### Computed band gaps in crystals that contain silicon

I ran MS2 calculations in GPAW for 11 crystals that contain silicon, and the table gives the resulting band gaps. All structures had been relaxed with PBEsol first, and the calculations here were done on those. The mean atomic mass was derived from the formula rather than from the runs.

| crystal | mean atomic mass (u) | band gap (eV) |
|---|---|---|
| SnSiO4 (I4_1md) | 35.13 | 2.866 |
| SnSiO4 (I4_1/amd) | 35.13 | 2.760 |
| NiMoSi (half-Heusler) | 60.91 | 0.000 |
| Si2N2O (Cmc2_1) | 20.04 | 5.429 |
| Li8SiGeO8 (Amm2) | 15.79 | 5.005 |
| Sc2HfSiO7 (Cm) | 37.13 | 5.084 |
| Ru2SiGe (P2_1) | 75.71 | 0.293 |
| TiTaSi2 (P-6m2) | 71.25 | 0.000 |
| Si2Sn (P3m1) | 58.29 | 0.639 |
| Ta3Si2Ge4 (C2) | 98.84 | 0.000 |
| HfSi2O6 (C2) | 36.74 | 5.472 |

Taking only the 6 crystals that contain oxygen, I got a mean band gap of 4.436 eV. The others gave a mean of 0.186 eV. The mean atomic mass and the band gap tended to move in opposite directions: where the mean atomic mass was higher, the band gap was mostly smaller. HfSi2O6 and Li8SiGeO8 did not fit this. The mean atomic mass of HfSi2O6 was higher (36.74 u against 15.79 u), but its band gap was larger, 5.472 eV against 5.005 eV.